## Calculated mean nearest-neighbour distance and band gap of crystals of space group R3m

We report calculated mean nearest-neighbour distance and band gap for 8 crystals of space group R3m. Calculations used r2SCAN+SOC in the unnamed code. Unlike the other columns, the mean atomic mass follows from the chemical formula rather than from calculation.

| crystal | mean nearest-neighbour distance (Å) | band gap (eV) | mean atomic mass (u) |
|---|---|---|---|
| Y2O3 | 2.21 | 3.62 | 45.16 |
| Ti7TaC4 | 2.10 | 0.00 | 47.01 |
| Ga3InBAs5 | 2.36 | 0.00 | 70.94 |
| Ga3InBBi5 | 2.67 | 0.00 | 137.97 |
| AlBN2 | 1.64 | 3.78 | 16.45 |
| Mg2TeSe | 2.63 | 2.12 | 63.80 |
| Ga3InBSb5 | 2.57 | 0.00 | 94.36 |
| Lu2O3 | 2.16 | 3.10 | 79.59 |

Averaged over the 3 crystals that contain indium, the band gap is 0.00 eV. The other crystals average 2.52 eV. A higher mean atomic mass is mostly accompanied by a smaller band gap. For Lu2O3 and Ti7TaC4 the trend does not hold: Lu2O3 has the higher mean atomic mass (79.59 u, 47.01 u for Ti7TaC4), and its band gap of 3.10 eV is larger than the 0.00 eV of Ti7TaC4.